Calculations with r2SCAN in VASP 6.6.1 provided the effective electron mass, mean nearest-neighbour distance and effective hole mass of the 16 crystals of space group Ama2 in the table.

| crystal | electron mass (mₑ) | mean nearest-neighbour distance (Å) | hole mass (mₑ) |
|---|---|---|---|
| Ag2GePbO4 | 0.98 | 1.97 | 2.496 |
| ZnCu2GeS4 | 0.17 | 2.26 | 0.411 |
| Ga2CdS4 | 0.25 | 2.30 | 0.605 |
| Zn2GaAgS4 | 0.18 | 2.32 | 0.531 |
| Mg2AlAgS4 | 0.26 | 2.33 | 0.821 |
| ZnIn2S4 | 0.22 | 2.40 | 0.635 |
| MgAg2SnS4 | 0.18 | 2.44 | 0.462 |
| Al2Ga2SbAs2P | 0.16 | 2.45 | 0.201 |
| CdAg2SnS4 | 0.11 | 2.46 | 0.316 |
| In2CdS4 | 0.22 | 2.47 | 0.619 |
| Ag2GePbSe4 | 0.37 | 2.50 | 0.681 |
| BaHgGeSe4 | 0.47 | 2.53 | 0.776 |
| Ga4TeSeS2 | 0.46 | 2.56 | 0.508 |
| Zn2AlCuTe4 | 0.17 | 2.58 | 0.270 |
| Cu2HgSiTe4 | 0.07 | 2.60 | 0.140 |
| CsAg2Br2Cl | 0.40 | 2.82 | 1.516 |

The data give no indication of a systematic dependence of the effective hole mass on the mean nearest-neighbour distance. Of the crystals in the table, CsAg2Br2Cl has the largest mean nearest-neighbour distance (2.82 Å) and Ag2GePbO4 the smallest mean nearest-neighbour distance (1.97 Å).